Each of the 15 crystals of space group P4/mmm below appears with its minimum optical phonon frequency, shear modulus, elastic constant C44 and maximum zone-centre phonon frequency without LO shift, computed with PBEsol in the unnamed plane-wave code.

```
crystal     min. optical phonon at Γ (cm⁻¹)  shear modulus (GPa)  C44 (GPa)  max. phonon at Γ, no LO shift (cm⁻¹)
NbVC2                                 227.0                  217     181.38                                   679
TiCrCN                                226.8                  176     155.59                                   628
Ni5GeAs                               143.0                   66      97.70                                   309
Ti6AlInC2                             135.8                  105      91.70                                   687
HfZn2Al                               124.0                   76      86.04                                   312
Ti2TaNbRu4                            112.6                   76      88.19                                   250
TaAl6W                                104.6                   91     108.02                                   370
TiNb3                                 100.6                   16       3.47                                   236
Ta2AlCu                                93.3                   71     120.67                                   309
Ti2Al5Ru                               86.3                   65      84.96                                   352
LaMg7                                  71.9                   23      37.35                                   239
MgZr2P3Cl                              57.8                   51      29.90                                   352
Ta2Al5Ag                               27.5                   74      81.03                                   321
La2TiRuO6                            -208.2                   47      10.09                                   780
Ba2YNbO6                             -287.4                   78      57.55                                   756
```

Where the elastic constant C44 is higher, the minimum optical phonon frequency is in most cases higher too. For Ta2Al5Ag and TiNb3, the tendency is reversed. Although Ta2Al5Ag has the higher elastic constant C44 (81.03 GPa against 3.47 GPa), its minimum optical phonon frequency of 27.5 cm⁻¹ is lower than that of TiNb3, 100.6 cm⁻¹. The minimum optical phonon frequency ranges from -287.4 cm⁻¹ for Ba2YNbO6 to 227.0 cm⁻¹ for NbVC2. Taking only the 3 crystals that contain carbon, the mean minimum optical phonon frequency comes to 196.5 cm⁻¹. The remaining crystals give 35.5 cm⁻¹.

A negative value in the frequency columns marks an imaginary frequency. Such a value shows that the structure, in this form, is not stable. Calculations of this kind do not show whether all of these crystals can be made. Some of them exist only on paper.